This table holds bulk modulus and formation energy of 14 crystals that contain platinum, each computed with PET-OMat-S using UPET.

```
crystal,bulk modulus (GPa),formation energy (eV/atom)
PtIrW2 (Pmm2),297.39,-0.28
Fe2Co2Pt3 (I4mm),192.50,-0.11
Fe3CoPt8 (P2/m),187.07,-0.21
PdPtSi (P-43m),171.62,-0.69
NiCu9Pt2 (Cmmm),161.32,-0.09
FeCoNiPt (Cm),155.46,-0.08
TiNiPt2Si4 (Pm),151.19,-0.54
NiPtSiGe (Pmc2_1),149.54,-0.44
NiPtRuSi6 (P3m1),147.05,-0.38
Ag5AuPt6 (I4/mmm),144.47,-0.02
MgAlPt2 (P2_1),144.37,-0.89
TaNbAl10Pt4 (Cmmm),136.63,-0.61
Mn2PtRuP2 (Pmn2_1),132.45,-0.46
Mn3Cu2PtSb3 (P3m1),80.17,-0.07
```

Of all entries, Ag5AuPt6 has the highest formation energy at -0.02 eV/atom, while MgAlPt2 has the lowest at -0.89 eV/atom. In this set, the formation energy does not follow the bulk modulus in any clear way.